# Table of maximum gap near the Fermi level and distance to the site's neighbours for point defects in crystals that contain selenium

Here are maximum gap near the Fermi level and distance to the site's neighbours for 10 point defects in crystals that contain selenium. The calculations used PBEsol and were carried out in the unnamed plane-wave code.

| crystal | crystal structure | defect | max. gap near the Fermi level (eV) | mean distance to neighbours (Å) |
|---|---|---|---|---|
| Ga3Te2Se | – | Cl-doped, sheet, cell of 36 atoms | 1.5 | 2.5450 |
| In2TeSe | – | As-doped, sheet, cell of 36 atoms | 1.1 | 2.6192 |
| MoSeS | – | N-doped, sheet, cell of 36 atoms | 0.9 | 1.9947 |
| SrYCuSe3 | Cmcm | 25% Pd | 0.9 | 2.5559 |
| Hf3Se2S4 | – | Zr-doped, sheet, cell of 27 atoms | 0.7 | 2.5722 |
| PbSe | rock salt | 12.5% Hf | 0.6 | 2.7008 |
| ZnCd4Te4Se | I-4m2 | Al-doped, cell of 50 atoms | 0.6 | 2.6509 |
| Pb2TeSe | R-3m | Cl-doped, cell of 28 atoms | 0.5 | 3.1904 |
| Zn2TeSe | P2 | P-doped, cell of 24 atoms | 0.4 | 2.3248 |
| GaCuSe2 | I-42d | C-doped, cell of 40 atoms | 0.2 | 1.9289 |

The distance to the site's neighbours ranges from 1.9289 Å for C-doped GaCuSe2 to 3.1904 Å for Cl-doped Pb2TeSe. The distance to the site's neighbours does not follow the maximum gap near the Fermi level in any clear way here. The mean distance to the site's neighbours is 2.6661 Å for the 5 crystals that contain tellurium. For the remaining crystals it is 2.3505 Å.